Recorded below are the surface energy, band gap and ionisation energy of 9 films that contain beryllium. Every value was calculated with PBE using SIESTA 5.4.2.

\begin{tabular}{lrrrrr}
\hline
crystal & crystal structure & film & surface energy (J/m²) & band gap (eV) & ionisation energy (eV) \\
\hline
Be3CdTe2S2(11-20) & R3m & 5.9 Å & 0.403 & 1.4 & 5.5 \\
BeSe(11-20) & wurtzite & 3.7 Å & 0.478 & 3.8 & 6.5 \\
BeGeAs2(11-20) & R3m & 3.9 Å & 0.618 & 1.1 & 5.3 \\
LiBeAs(100) & P4/nmm & 5.6 Å & 0.841 & 0.5 & 4.3 \\
NaBeAs(11-20) & P6\_3/mmc & 3.8 Å & 0.892 & 1.7 & 4.0 \\
MgBe3O4(11-20) & P3m1 & 5.7 Å & 0.955 & 4.3 & 6.3 \\
ZnBeO2(110) & I-42d & 4.6 Å & 1.457 & 2.8 & 6.1 \\
BeO(10-10) & wurtzite & 11.7 Å & 1.872 & 6.1 & 7.5 \\
BeSiN2(110) & I-42d & 5.8 Å & 2.642 & 2.9 & 6.3 \\
\hline
\end{tabular}

Sorting the table by ionisation energy shows the band gap increasing for the most part. The tendency fails for BeGeAs2(11-20) relative to NaBeAs(11-20): the ionisation energy is higher for BeGeAs2(11-20) (5.3 eV, as against 4.0 eV), whereas the band gap is smaller (1.1 eV, as against 1.7 eV). For the 3 crystals that contain arsenic, the mean ionisation energy comes to 4.5 eV. The remaining crystals average 6.4 eV.